## Calculated maximum atomic spin moment, maximum gap near the Fermi level and distance to the site's neighbours of point defects in crystals that contain tungsten

The table lists the maximum atomic spin moment, maximum gap near the Fermi level and distance to the site's neighbours of 6 point defects in crystals that contain tungsten, as calculated at the r2SCAN level with the unnamed plane-wave code.

| crystal | crystal structure | defect | max. spin moment of an atom (μB) | max. gap near the Fermi level (eV) | mean distance to neighbours (Å) |
|---|---|---|---|---|---|
| WO3 | P2_1/c | Ti-doped, cell of 32 atoms | 0.722 | 1.01 | 1.94 |
| WMoO6 | P4cc | N-doped, cell of 32 atoms | 0.538 | 0.62 | 1.80 |
| W3MoO12 | P4 | 4.17% N | 0.519 | 0.59 | 1.79 |
| GaCuW2O8 | P2 | 3.12% N | 0.313 | 0.70 | 1.92 |
| AlWO4 | C2/m | B-doped, cell of 36 atoms | 0.294 | 0.61 | 2.04 |
| CaWO4 | I4_1/a | Bi-doped, cell of 48 atoms | 0.176 | 3.89 | 2.45 |

Where the distance to the site's neighbours is larger, the maximum gap near the Fermi level is mostly larger too. A departure from this tendency is seen for B-doped AlWO4 and GaCuW2O8 with 3.12% N. Although the distance to the site's neighbours of B-doped AlWO4 (2.04 Å) is larger than that of GaCuW2O8 with 3.12% N (1.92 Å), its maximum gap near the Fermi level is smaller, at 0.61 eV against 0.70 eV.